## Calculated shear modulus, elastic constant C11, minimum optical phonon frequency and elastic constant C13 of crystals of two elements

For each of 13 crystals of two elements, the table gives the shear modulus, elastic constant C11, minimum optical phonon frequency and elastic constant C13 as calculated with optB88-vdW in CP2K 2026.2.

```
crystal  structure  shear modulus (GPa)  C11 (GPa)  min. optical phonon at Γ (cm⁻¹)  C13 (GPa)
GaP       P6_3/mmc                19.02        184                           -133.7       2.35
NbP        WC type               108.93        256                            308.1     135.88
HfTe2    CdI2 type                18.60         79                             93.8      11.06
PtS2     CdI2 type                38.18        205                            286.4      29.31
BP        P6_3/mmc                47.30        398                            -42.2       0.01
TaAs       WC type               103.10        237                            231.7     134.31
PdTe     NiAs type                20.42        121                             70.3      70.50
WO3         P4/nmm                95.72        341                           -184.8      88.82
SnSe2    CdI2 type                16.84         93                            117.3      17.83
WTe2           R3m                24.11        124                            116.9      12.48
LiAu2    CdI2 type                22.62        161                             32.8      49.57
NbN      NiAs type               173.94        456                            170.8     155.83
ReTe2     P6_3/mmc                12.89         97                             15.0      11.19
```

- Of the crystals listed, NbN has the highest shear modulus (173.94 GPa) and ReTe2 the lowest shear modulus (12.89 GPa).
- The elastic constants C11 and shear moduli broadly rise together: crystals with a higher elastic constant C11 mostly show a higher shear modulus.
- Compare GaP with WTe2: the elastic constant C11 is 184 GPa for GaP and 124 GPa for WTe2, so higher for GaP, whereas the shear modulus of GaP, 19.02 GPa, is lower than that of WTe2, 24.11 GPa.
- Taking the 4 crystals that contain tellurium separately gives a mean shear modulus of 19.01 GPa, while the remaining crystals average 69.52 GPa.

In the table of phonon frequencies, negative values denote imaginary frequencies, which indicate that the structure is not stable in this form.